Results for crystals with the half-Heusler structure: Poisson's ratio and longitudinal speed of sound

The Poisson's ratio and longitudinal speed of sound of 6 crystals with the half-Heusler structure follow, all computed in the unnamed code with LDA.

```
crystal  Poisson's ratio  longitudinal speed of sound (km/s)
GaNiAs              0.37                               4.873
CePdSn              0.34                               4.165
PtGeAs              0.41                               4.131
YPdSn               0.36                               4.287
CuGeAs              0.38                               4.479
ScPdSn              0.36                               4.702
```

The longitudinal speed of sound is highest for GaNiAs, at 4.873 km/s, and lowest for PtGeAs, at 4.131 km/s. The table shows no consistent connection between longitudinal speed of sound and Poisson's ratio.